Computed substitution energy and gap between filled and empty levels for a set of molybdenum-doped crystals

This table shows the substitution energy and gap between filled and empty levels of 7 molybdenum-doped crystals. None of the values is measured: all were calculated in the unnamed code with r2SCAN+D3(BJ).

| crystal | crystal structure | defect | substitution energy (eV) | gap between filled and empty levels (eV) |
|---|---|---|---|---|
| W2Se3S | P3m1 | Mo-doped, cell of 24 atoms | -0.33 | 0.97 |
| NbS3 | P-1 | Mo-doped, cell of 32 atoms | 2.04 | 0.00 |
| GaP | zinc blende | Mo-doped, cell of 32 atoms | 2.44 | 0.00 |
| LaYNb2O8 | C2 | Mo-doped, cell of 24 atoms | 3.26 | 0.62 |
| Cu3PSe4 | I-42m | Mo-doped, cell of 40 atoms | -0.45 | 0.19 |
| Ba2LaTaO6 | R-3 | Mo-doped, cell of 40 atoms | 4.12 | 0.34 |
| YTaO4 | C2/c | Mo-doped, cell of 24 atoms | 3.86 | 0.69 |

Knowing the substitution energy of a crystal here tells us little about its gap between filled and empty levels. The mean substitution energy is 3.75 eV for the 3 crystals that contain oxygen, and 0.93 eV for those that do not. Of all the crystals listed, Mo-doped Ba2LaTaO6 has the highest substitution energy, at 4.12 eV. The lowest substitution energy belongs to Mo-doped Cu3PSe4, at -0.45 eV. All defects here carry no charge. Their energies are given for atoms exchanged with the pure elements.